## Point defects in crystals that contain sulfur: change in volume per atom and density of states near the Fermi level

The table lists 8 point defects in crystals that contain sulfur together with their change in volume per atom and density of states near the Fermi level, calculated with rVV10 in the unnamed plane-wave code.

| crystal | crystal structure | defect | change in volume (%) | DOS within 0.4 eV of the Fermi level (states/eV per atom) |
|---|---|---|---|---|
| Pd2Se3S | P2_1 | 8.33% Bi | -4.8 | 0.6 |
| NbSbS4 | P-6m2 | 25% Ge | -2.8 | 0.6 |
| NbS3 | P-1 | W-doped, cell of 32 atoms | -1.5 | 0.2 |
| NbMoS4 | P-6m2 | Re-doped, +3% biaxial strain in the (0001) plane, cell of 24 atoms | -0.9 | 0.5 |
| NbS2 | CdI2 type | Ta-doped, cell of 27 atoms | 0.1 | 0.5 |
| ZrPtTeS3 | P3m1 | 16.7% As | 0.9 | 0.3 |
| PdS2 | Pbca | Br-doped, cell of 24 atoms | 1.5 | 0.3 |
| Sb2AsS2 | C2/m | I-doped, cell of 30 atoms | 2.8 | 0.1 |

Crystals with a larger change in volume per atom tend to have a lower density of states near the Fermi level. Of Ta-doped NbS2 and W-doped NbS3, it is Ta-doped NbS2 that has the larger change in volume per atom (0.1 %, against -1.5 % for W-doped NbS3). Its density of states near the Fermi level, however, is higher: 0.5 states/eV per atom against 0.2 states/eV per atom.